Below are the minimum direct gaps of 9 crystals that contain sodium. They were calculated, not measured. The method was PBEsol, and the program was FLEUR. The mean atomic mass was taken from the formula. The calculations do not affect it.

| crystal | structure | minimum direct gap (eV) | mean atomic mass (u) |
|---|---|---|---|
| CsNaPb2Br6 | P4/mmm | 1.47 | 105.0 |
| Na2AgI3 | P-3m1 | 2.35 | 89.1 |
| Na3CaBiSe4 | P-43m | 1.96 | 70.4 |
| Cs2NaLuCl6 | Fm-3m | 5.35 | 67.6 |
| NaLaHf2O6 | P4/mmm | 3.65 | 61.5 |
| NaSnN | P6_3mc | 1.38 | 51.9 |
| NaTaO3 | R-3 | 4.82 | 50.4 |
| NaNbS2 | P6_3/mmc | 1.41 | 45.0 |
| NaNbO3 | cubic perovskite | 2.40 | 32.8 |

The largest minimum direct gap in the table belongs to Cs2NaLuCl6, with 5.35 eV. The smallest belongs to NaSnN, with 1.38 eV. The mean atomic masses and the minimum direct gaps of these crystals appear unrelated.